### Table of band gap, lattice parameter b and mean nearest-neighbour distance: crystals of space group Pm that contain sulfur

This table collects 7 crystals of space group Pm that contain sulfur. Their band gap, lattice parameter b and mean nearest-neighbour distance were calculated with Quantum ESPRESSO 7.5 at the rVV10 level.

```
crystal       band gap (eV)   b (Å)  mean nearest-neighbour distance (Å)
In2Bi2Te3S3            0.28  4.1644                                 2.81
In2Bi2Te5S             0.00  4.3651                                 2.94
Pb4SO3                 1.31  5.3102                                 2.33
Pb4S3O                 0.19  5.8781                                 2.67
GeSnSeS                0.65  3.9898                                 2.62
Ge2Sn2TeSe2S           0.44  4.0989                                 2.69
InBiTeS2               0.44  4.0593                                 2.77
```

Among the crystals in the table, In2Bi2Te5S has the largest mean nearest-neighbour distance at 2.94 Å, and Pb4SO3 has the smallest at 2.33 Å. Crystals with a larger band gap tend to have a smaller mean nearest-neighbour distance, though not in every case. The trend does not hold for InBiTeS2 and Pb4S3O. InBiTeS2 has a larger band gap than Pb4S3O (0.44 eV and 0.19 eV). Its mean nearest-neighbour distance of 2.77 Å is still larger than the 2.67 Å of Pb4S3O.

Keep in mind that these results say nothing about whether each crystal can be made. Some are known only from calculations.